Calculated elastic constant C44, longitudinal speed of sound and shear modulus of crystals of space group Pm-3m

For this exercise, 14 crystals of space group Pm-3m were calculated with PET-MAD-S 1.6 in UPET, and the table gives their elastic constant C44, longitudinal speed of sound and shear modulus.

```
crystal   C44 (GPa)  longitudinal speed of sound (km/s)  shear modulus (GPa)
Se               10                                 4.1                   17
As               14                                 4.2                   28
Ba3GeSe4         16                                 3.9                   24
Li3TlSe3         17                                 3.8                   21
Ba3CdF8          17                                 4.3                   22
Ca3PCl3          23                                 5.9                   29
Y3InP4           30                                 5.4                   44
La3InC           35                                 4.3                   38
Sr3SbN           37                                 4.6                   38
Y3CuN            48                                 5.3                   51
ZrHf3N4          89                                 5.7                  129
In4CN3          105                                 6.0                   90
Lu4PN3          117                                 5.4                  127
Zr3TaC4         130                                 7.2                  157
```

If we order the crystals by shear modulus, the longitudinal speed of sound mostly increases along the list as well. Check Y3CuN and Ca3PCl3 for yourself. Y3CuN has the higher shear modulus (51 GPa, against 29 GPa for Ca3PCl3), yet its longitudinal speed of sound (5.3 km/s) is lower than that of Ca3PCl3 (5.9 km/s). We see the same departure from the trend for ZrHf3N4 and In4CN3. Although ZrHf3N4 has a higher shear modulus than In4CN3 (129 GPa versus 90 GPa), its longitudinal speed of sound (5.7 km/s) is lower than that of In4CN3 (6.0 km/s). The longitudinal speed of sound ranges from 3.8 km/s for Li3TlSe3 up to 7.2 km/s for Zr3TaC4. Splitting the table helps: the 3 crystals that contain selenium average 3.9 km/s in longitudinal speed of sound, while the others average 5.3 km/s.